We calculated the volume per atom and density for 9 crystals of space group P4/mmm with MACE-MPA-0 in MACE 0.3.16. The results are given in the table. The mean atomic mass in the table was not a result of the calculations but followed directly from the formula.

| crystal | volume per atom (Å³) | density (g/cm³) | mean atomic mass (u) |
|---|---|---|---|
| Mn6PtRuC2 | 11.416 | 9.45 | 65 |
| ZnNi | 12.099 | 8.51 | 62 |
| VMn2Al | 12.334 | 6.32 | 47 |
| SrLi2TaNbO7 | 12.410 | 5.43 | 41 |
| Co2RhMo | 12.703 | 10.35 | 79 |
| MnFeCo2Ni2Pt2 | 12.775 | 11.96 | 92 |
| ZnNiPd2 | 13.880 | 10.08 | 84 |
| NbZn2Fe | 14.676 | 7.91 | 70 |
| PtSiGe | 17.496 | 9.36 | 99 |

Of all entries, PtSiGe had the largest volume per atom (17.496 Å³) and Mn6PtRuC2 the smallest volume per atom (11.416 Å³). When the crystals were compared by volume per atom and by mean atomic mass, a larger volume per atom was mostly matched by a higher mean atomic mass.

This did not hold for SrLi2TaNbO7 and Mn6PtRuC2. Although the volume per atom was larger for SrLi2TaNbO7 (12.410 Å³) than for Mn6PtRuC2 (11.416 Å³), the mean atomic mass of SrLi2TaNbO7 (41 u) was lower than that of Mn6PtRuC2 (65 u). The 3 crystals that contain manganese had a mean volume per atom of 12.175 Å³, against 13.877 Å³ for the rest.